Change in volume per atom and gap between filled and empty levels across a set of point defects in crystals that contain indium

Calculations with HSE06 in the unnamed code provide the change in volume per atom and gap between filled and empty levels of the 14 point defects in crystals that contain indium gathered in the table below.

```
crystal      crystal structure                      defect  change in volume (%)  gap between filled and empty levels (eV)
InP                zinc blende  Sr-doped, cell of 32 atoms                  2.64                                      0.00
InAs               zinc blende  Hg-doped, cell of 32 atoms                 -0.08                                      0.00
In2Ge2O7                  C2/m                      10% Si                 -0.91                                      3.97
In2S3                     R-3c                       25% Y                  3.78                                      2.12
NbInO4                    P2/c  Zn-doped, cell of 24 atoms                 -0.73                                      0.31
In7As4P3                    R3   O-doped, cell of 28 atoms                 -2.55                                      0.00
InAg2BSe4                  I-4  Ga-doped, cell of 32 atoms                 -1.62                                      1.61
AgInTe2                  I-42d   P-doped, cell of 32 atoms                 -2.38                                      0.00
Al4In3As7                  R3m   O-doped, cell of 42 atoms                 -1.97                                      0.00
Ga2In5As5P2                R3m  Ge-doped, cell of 42 atoms                  0.67                                      0.00
InN                   wurtzite                    6.25% Mn                 -1.53                                      0.49
InSb                  wurtzite   S-doped, cell of 36 atoms                 -0.75                                      0.00
GaInTe2                 I4/mcm                       25% S                 -4.23                                      0.23
InCuSe2                  I-42d                       10% W                  1.71                                      0.00
```

The change in volume per atom and the gap between filled and empty levels of these crystals do not appear to be related in any clear way. Of the crystals listed, In2S3 with 25% Y has the largest change in volume per atom, 3.78 %, and GaInTe2 with 25% S the smallest, at -4.23 %.